# Crystals of space group R3: mean nearest-neighbour distance, density and Poisson's ratio

Included here are 10 crystals of space group R3, each with its mean nearest-neighbour distance, density and Poisson's ratio. The calculations were carried out in SevenNet at the SevenNet-l3i5 level.

```
crystal      mean nearest-neighbour distance (Å)  density (g/cm³)  Poisson's ratio
AlGa2InS6                                  2.434              4.0            0.387
AlGaIn2S6                                  2.462              4.2            0.361
TiAl9Ni2Pt3                                2.520              7.0            0.361
Ru4SiGe3                                   2.430              9.4            0.348
YGa2InO6                                   2.026              6.1            0.337
ScIn5N6                                    2.158              6.1            0.336
Ru4Si3Ge                                   2.406              8.5            0.328
ScAlGa2O6                                  1.942              5.0            0.307
AlGa3O6                                    1.924              5.7            0.300
Al5GaN6                                    1.905              3.7            0.257
```

AlGa2InS6 has the highest Poisson's ratio of all entries, at 0.387. At the other end is Al5GaN6, with 0.257. As a rule, though not without exception, a larger mean nearest-neighbour distance is accompanied by a higher Poisson's ratio in this set. Ru4Si3Ge and YGa2InO6 go against this tendency. The mean nearest-neighbour distance of Ru4Si3Ge is larger (2.406 Å compared with 2.026 Å), but its Poisson's ratio, at 0.328, is lower than the 0.337 of YGa2InO6. Splitting the table, the 4 crystals that contain indium average 0.355 in Poisson's ratio, and the remainder 0.317.